**Data set: band gap, mean nearest-neighbour distance and density of crystals that contain zinc**

We calculate the band gap, mean nearest-neighbour distance and density of 9 crystals that contain zinc with N12, running VASP, and collect the results in this table. The mean atomic mass does not come from the calculations. It follows directly from the formula.

```
crystal            band gap (eV)  mean nearest-neighbour distance (Å)  mean atomic mass (u)  density (g/cm³)
ZnWO4 (P2/c)                 3.1                                 1.86                    52              8.0
TiZn2PbO6 (R3)               1.9                                 1.96                    48              7.2
HfTiZn2O6 (R3)               3.1                                 1.95                    45              7.1
Zn2Pb2As3P (C2)              0.0                                 2.46                   100              6.5
TiZn2GeO6 (R3)               2.7                                 1.89                    35              5.9
BaZn3O4 (Cmmm)               0.6                                 2.09                    50              5.3
Zn2Sn2As3P (C2)              0.2                                 2.44                    78              5.3
MgZn5Te6 (Pmm2)              1.4                                 2.65                    93              5.3
ZnCu2GeS4 (I-42m)            0.9                                 2.26                    49              4.5
```

As a rule, though not without exceptions, the mean nearest-neighbour distance is smaller where the band gap is larger. MgZn5Te6 and BaZn3O4 run against this tendency: MgZn5Te6 has the larger band gap (1.4 eV against 0.6 eV), yet its mean nearest-neighbour distance is larger (2.65 Å against 2.09 Å). The mean band gap is 2.3 eV among the 5 crystals that contain oxygen and 0.6 eV among the others.